### Crystals of two elements and their calculated band gaps

The table below lists the band gaps of 6 crystals of two elements, calculated at the MS1 level with VASP. All calculations were carried out on structures that had been relaxed beforehand using HSE06+D3. The column of mean atomic masses is derived from the formulas and is not a result of the calculations.

```
crystal  structure  band gap (eV)  mean atomic mass (u)
SiS2        P2_1/c           3.82                    31
WS2            R3m           1.35                    83
HfSe3       P2_1/m           0.63                   104
ZrSe3       P2_1/m           0.75                    82
MoSe2     P6_3/mmc           1.10                    85
H3C5        P2_1/c           2.72                     8
```

The band gap is largest for SiS2 (3.82 eV) and smallest for HfSe3 (0.63 eV). Across the table, the band gap generally runs opposite to the mean atomic mass: where the mean atomic mass is higher, the band gap is usually smaller. Not all pairs follow the trend. For SiS2, the mean atomic mass is higher than for H3C5 (31 u against 8 u), while the band gap of SiS2 (3.82 eV) is larger than that of H3C5 (2.72 eV). The 3 crystals that contain selenium have a mean band gap of 0.83 eV, while the remaining ones average 2.63 eV.